The values in the table were not taken from experiment but calculated with PBEsol in VASP: they gave the formation energy, density and mean nearest-neighbour distance of 11 crystals that contain zirconium.

```
crystal              formation energy (eV/atom)  density (g/cm³)  mean nearest-neighbour distance (Å)
ZrSiO4 (Imm2)                           -3.0549             2.12                                 1.71
ZrTi5N6 (C2/m)                          -1.9241             5.87                                 2.09
ZrTi3N4 (Imma)                          -1.8975             6.02                                 2.10
Zr3NbMo2N6 (Cm)                         -1.2147             7.94                                 2.18
Zr7As4O8 (P-1)                          -2.3361             5.70                                 2.21
Zr3SnPb2O9 (P4/mmm)                     -2.4876             7.42                                 2.24
ZrHf4NbC2N4 (Amm2)                      -1.5795            11.72                                 2.24
ZrHfV2Si4 (Pmm2)                        -0.5052             6.55                                 2.53
CeZrNi4 (F-43m)                         -0.3449             9.13                                 2.60
ZrTiSi3Ge (C222)                        -0.6033             5.30                                 2.61
ZrTe (rock salt)                        -0.5630             7.46                                 2.90
```

Reading down the column, we found the highest formation energy for CeZrNi4 (-0.3449 eV/atom) and the lowest formation energy for ZrSiO4 (-3.0549 eV/atom). The table showed a tendency for the mean nearest-neighbour distance to be larger in crystals whose formation energy was higher. For ZrTi3N4 compared with Zr3SnPb2O9, the tendency was reversed. The formation energy was -1.8975 eV/atom against -2.4876 eV/atom, while the mean nearest-neighbour distance was 2.10 Å against 2.24 Å, so ZrTi3N4 had the higher formation energy and still the smaller mean nearest-neighbour distance. For the 3 entries that contain oxygen, the mean formation energy came to -2.6262 eV/atom, whereas the other entries gave -1.0790 eV/atom.